All distance to the site's neighbours and change in volume per atom values in the following table come from PET-OMat-S calculations in UPET 0.3.1. The table covers 10 point defects in crystals that contain carbon.

| crystal | crystal structure | defect | mean distance to neighbours (Å) | change in volume (%) |
|---|---|---|---|---|
| SiC | P6_3mc | 12.5% B | 2.007 | 2.55 |
| Zr3CN2 | P-6m2 | 5.56% Mo | 2.249 | -1.18 |
| HfTi2Si3C6 | P31m | 16.7% B | 2.116 | 1.70 |
| YHfC4 | Pmmm | 16.7% Ca | 2.828 | -0.08 |
| NbSi3C4 | P3m1 | N-doped, cell of 32 atoms | 1.890 | -0.78 |
| Zr2Hf2WC5 | R-3m | 6.67% N | 2.327 | -0.43 |
| TiV3Al2C2 | P3m1 | Ga-doped, cell of 32 atoms | 2.845 | -0.04 |
| Zr2Mo2SiC3 | P6_3mc | 16.7% Al | 2.827 | 0.51 |
| Si5SnC6 | P3m1 | Al-doped, cell of 48 atoms | 2.013 | 0.80 |
| NbSiC2 | P6_3mc | Bi-doped, cell of 32 atoms | 2.303 | 4.13 |

In this table, distance to the site's neighbours and change in volume per atom are not related in any clear way. Compare Zr2Hf2WC5 with 6.67% N and Bi-doped NbSiC2: almost equal in distance to the site's neighbours, at 2.327 Å and 2.303 Å, yet far apart in change in volume per atom, at -0.43 % and 4.13 %.